Crystals with the rock-salt structure: lattice parameter a and minimum direct gap

Below are lattice parameter a and minimum direct gap for 12 crystals with the rock-salt structure, as obtained from calculations with AM05 in SIESTA. The mean atomic mass is not a calculated result. It follows from the chemical formula.

```
crystal  a (Å)  mean atomic mass (u)  minimum direct gap (eV)
RbF       5.70                 52.23                     5.70
AlN       4.05                 20.49                     5.70
NaH       4.85                 12.00                     4.53
NaBr      6.03                 51.45                     4.24
MgS       5.22                 28.18                     3.68
SrTe      6.64                107.61                     2.79
CaTe      6.32                 83.84                     2.75
BaSe      6.58                108.15                     2.47
BaS       6.38                 84.70                     2.43
BaTe      6.98                132.47                     2.43
ZnO       4.26                 40.69                     2.39
PbTe      6.49                167.40                     0.81
```

BaTe has the largest lattice parameter a, at 6.98 Å. AlN has the smallest, at 4.05 Å. A higher mean atomic mass mostly goes with a larger lattice parameter a in this table. Compared with SrTe, PbTe has a higher mean atomic mass (167.40 u against 107.61 u) but a smaller lattice parameter a (6.49 Å against 6.64 Å), contrary to the tendency. The lattice parameter a increases steadily through the series BaS 6.38 Å, BaSe 6.58 Å, BaTe 6.98 Å, in which one element is replaced by the next heavier member of its group. Averaged over the 4 entries that contain tellurium, the lattice parameter a is 6.61 Å, compared with 5.38 Å for the rest.